# Crystals of four elements: band gaps

Below you'll find band gaps of 10 crystals of four elements, as calculated with PBE in Quantum ESPRESSO. Mean atomic mass in the table comes from the formula, not from the calculations. Measured band gaps are usually larger than those from PBE. Keep in mind that some of these crystals exist only on paper, and calculations of this kind cannot tell whether each one can be made.

| crystal | structure | band gap (eV) | mean atomic mass (u) |
|---|---|---|---|
| YScAl2O6 | R3 | 4.7 | 28.4 |
| YScAlN3 | P2_1 | 2.2 | 33.8 |
| InFe2Co4Pb | R-3m | 0.0 | 83.7 |
| Ta2Nb3CN4 | P3m1 | 0.0 | 70.9 |
| AlInB2N4 | Pm | 0.8 | 27.4 |
| Zn2AgAuPd2 | P-6m2 | 0.0 | 108.1 |
| Ba2LaTaO6 | C2/m | 3.6 | 69.1 |
| ZrTi2MoSi4 | Pm | 0.0 | 49.4 |
| GaIn2As2N | P3m1 | 0.0 | 77.2 |
| Ga2In2SiO8 | C2/m | 1.6 | 40.4 |

By and large, the mean atomic mass is lower for crystals whose band gap is larger. Compare Ba2LaTaO6 with AlInB2N4: Ba2LaTaO6 has the larger band gap, 3.6 eV against 0.8 eV, while its mean atomic mass of 69.1 u is higher than the 27.4 u of AlInB2N4. Mean band gap: 3.3 eV for the 3 crystals that contain oxygen, 0.4 eV for all the others.